Calculated effective hole mass and band gap of crystals of four elements

The table below lists the effective hole mass and band gap of 13 crystals of four elements, all calculated with PW91 in GPAW 26.7.0. These calculations start from structures that had already been relaxed with PBE.

| crystal | structure | hole mass (mₑ) | band gap (eV) |
|---|---|---|---|
| InTl2SbS4 | P-42m | 0.65 | 0.953 |
| Li16Sb2N8O | R-3 | 0.83 | 2.405 |
| KLaHf2O6 | Amm2 | 1.40 | 3.546 |
| ZrTiSn2O6 | P4mm | 0.54 | 1.628 |
| AlGa3B2P6 | Pm | 0.25 | 0.862 |
| InTl2SbS4 | P-42c | 0.64 | 0.997 |
| Al3GaB2P6 | Pm | 0.31 | 0.906 |
| AlInB2N4 | P3m1 | 0.61 | 0.619 |
| Pb8Te3Se4S | P3m1 | 0.91 | 0.957 |
| Al5Ga2BN8 | P3m1 | 0.72 | 3.012 |
| ZrHfS3O | Immm | 0.36 | 0.503 |
| ZrHfTi2S8 | P1 | 0.40 | 0.565 |
| K2Pb2SbP | P3m1 | 0.24 | 0.302 |

On the whole, the band gap and the effective hole mass go up together: a larger band gap tends to come with a larger effective hole mass. ZrTiSn2O6 and InTl2SbS4 (P-42m) do not follow this. The band gap of ZrTiSn2O6 is larger (1.628 eV versus 0.953 eV), but its effective hole mass of 0.54 mₑ is smaller than the 0.65 mₑ of InTl2SbS4 (P-42m). AlGa3B2P6 and ZrHfS3O also go against the trend: the band gap of AlGa3B2P6 is larger (0.862 eV against 0.503 eV), yet its effective hole mass is smaller (0.25 mₑ against 0.36 mₑ). The effective hole mass ranges from 0.24 mₑ for K2Pb2SbP up to 1.40 mₑ for KLaHf2O6. The mean effective hole mass is 0.27 mₑ for the 3 crystals that contain phosphorus and 0.71 mₑ for all other crystals in the table.